### Work function and density of states near the Fermi level of films with (11-20) faces

Each row is one of 13 films with (11-20) faces. The columns give work function and density of states near the Fermi level. Every value was calculated with WC, using SIESTA 5.4.2. Before these calculations, each structure was relaxed with PBE.

```
crystal          crystal structure                   film  work function (eV)  DOS within 0.2 eV of the Fermi level (states/eV per atom)
BaNa9(11-20)                 P-6m2                  7.8 Å               1.660                                                      0.549
Ti2AlC(11-20)             P6_3/mmc                  7.7 Å               2.834                                                      0.799
ZrHfN2(11-20)                P-6m2                  4.8 Å               3.139                                                      0.631
Ti2CN(11-20)                  R-3m                  9.1 Å               3.373                                                      0.465
NbVN2(11-20)                  P3m1                  9.3 Å               3.671                                                      0.752
InAg(11-20)                WC type                  6.5 Å               4.029                                                      0.395
TaW2MoN4(11-20)               P3m1                  7.2 Å               4.083                                                      0.588
TaN(11-20)                 WC type                  5.9 Å               4.126                                                      0.572
WN(11-20)                  WC type                 11.5 Å               4.285                                                      0.508
Ta3V2WC6(11-20)                  –  9 Å, W at the surface               4.308                                                      0.442
GeSnC2(11-20)                  R3m                  5.1 Å               4.400                                                      0.274
Si5C3(11-20)                   R3m                  7.9 Å               4.689                                                      0.293
ZnGeAsP(11-20)                 R3m                  6.0 Å               5.106                                                      0.419
```

The highest density of states near the Fermi level belongs to Ti2AlC(11-20), at 0.799 states/eV per atom. The lowest belongs to GeSnC2(11-20), at 0.274 states/eV per atom. The trend is negative. A higher density of states near the Fermi level usually comes with a smaller work function. NbVN2(11-20) goes against this trend. Its density of states near the Fermi level is higher than that of BaNa9(11-20), 0.752 states/eV per atom against 0.549 states/eV per atom. Yet its work function is larger, 3.671 eV against 1.660 eV.